## Computed density, mean nearest-neighbour distance and net spin moment per atom: crystals of four elements

The density, mean nearest-neighbour distance and net spin moment per atom of 11 crystals of four elements in this table come from PBE calculations in GPAW. Mean atomic mass is fixed by the formula, so it is not a result of these calculations.

```
crystal              mean atomic mass (u)  density (g/cm³)  mean nearest-neighbour distance (Å)  net moment per atom (μB)
Ba2FeMoO6 (Fm-3m)                   52.24              6.4                                 2.16                     0.400
Cs2TiAgF6 (Fm-3m)                   53.55              4.8                                 2.30                     0.099
LaCr2BO6 (R32)                      34.97              5.4                                 1.76                     0.600
Hf3Co3Si2Ge (P-62m)                 93.45             10.5                                 2.52                     0.081
MnFeNi2Ge2 (P-3m1)                  62.24              8.3                                 2.44                     0.873
Ba3CaMn4O12 (P-3m1)                 43.19              5.6                                 2.11                     0.600
Na2MnZnO4 (P-6m2)                   28.79              3.6                                 1.97                     0.361
MnZnSb2O7 (C2)                      43.26              4.8                                 1.95                     0.453
ScCr2CuS4 (P4/mmm)                  42.59              4.3                                 2.34                     0.000
Sr2RuSnO6 (I4/m)                    49.10              6.2                                 2.13                     0.200
Mn2ZnCoF8 (P2/m)                    32.18              4.1                                 2.08                     1.083
```

- Of all crystals here, Hf3Co3Si2Ge has the highest density and Na2MnZnO4 the lowest.
- A higher density is mostly found in crystals whose mean atomic mass is higher.
- Cs2TiAgF6 does not fit this trend. Its mean atomic mass is higher than that of Ba3CaMn4O12 (53.55 u against 43.19 u), yet its density is lower (4.8 g/cm³ against 5.6 g/cm³).
- Although the atoms of Cs2TiAgF6 are heavier than those of Ba3CaMn4O12, Cs2TiAgF6 is less dense. The reason is volume per atom: 18.598 Å³ for Cs2TiAgF6, 12.824 Å³ for Ba3CaMn4O12.
- The 3 crystals that contain zinc have a mean density of 4.2 g/cm³, the others one of 6.4 g/cm³.

Measured volumes are usually slightly smaller than those from PBE, and measured densities correspondingly slightly higher.